# Ionisation energy, electron affinity and band gap for films with (010) faces that contain selenium

This table collects calculated ionisation energy, electron affinity and band gap for 14 films with (010) faces that contain selenium, obtained with PBE as implemented in CP2K. With PBEsol, the crystal structures had been relaxed prior to the calculations reported here.

| crystal | crystal structure | film | ionisation energy (eV) | electron affinity (eV) | band gap (eV) |
|---|---|---|---|---|---|
| BaSeO3(010) | P2_1/m | 5.6 Å | 6.210 | 1.771 | 4.4 |
| Cd4Te2SeS(010) | Cm | 4.4 Å | 5.594 | 3.478 | 2.1 |
| MgZn2Te2Se(010) | Imm2 | 4.3 Å | 5.421 | 3.594 | 1.8 |
| GeSnTeSe(010) | Cm | 8.4 Å | 4.487 | 3.931 | 0.6 |
| GaCuTeSe(010) | Cc | 12.3 Å | 4.837 | 3.954 | 0.9 |
| Hg2SeS(010) | Cm | 4.3 Å | 5.481 | 3.965 | 1.5 |
| Pt2TeSe2S(010) | Cm | 3.8 Å | 4.635 | 4.062 | 0.6 |
| Sn2Sb2Te4Se(010) | Cm | 12.2 Å | 4.388 | 4.071 | 0.3 |
| Ge4SnTe3Se2(010) | Cm | 6.2 Å | 4.645 | 4.170 | 0.5 |
| BiSbTe2Se(010) | Cm | 8.5 Å | 4.716 | 4.292 | 0.4 |
| CuAgSnSe3(010) | Cm | 4.1 Å | 5.084 | 4.468 | 0.6 |
| Sc2Sb2Te5Se(010) | Cm | 6.0 Å | 4.853 | 4.473 | 0.4 |
| Cd5HgTe3Se3(010) | Cm | 20.0 Å | 5.208 | 4.589 | 0.6 |
| Sb4Te3Se3(010) | C2/m | 6.2 Å | 4.780 | 4.751 | 0.0 |

Where the band gap is larger, the electron affinity is in most cases smaller. For Cd5HgTe3Se3(010) and Sn2Sb2Te4Se(010), the tendency is reversed. Although Cd5HgTe3Se3(010) has the larger band gap (0.6 eV against 0.3 eV), its electron affinity of 4.589 eV is larger than that of Sn2Sb2Te4Se(010), 4.071 eV.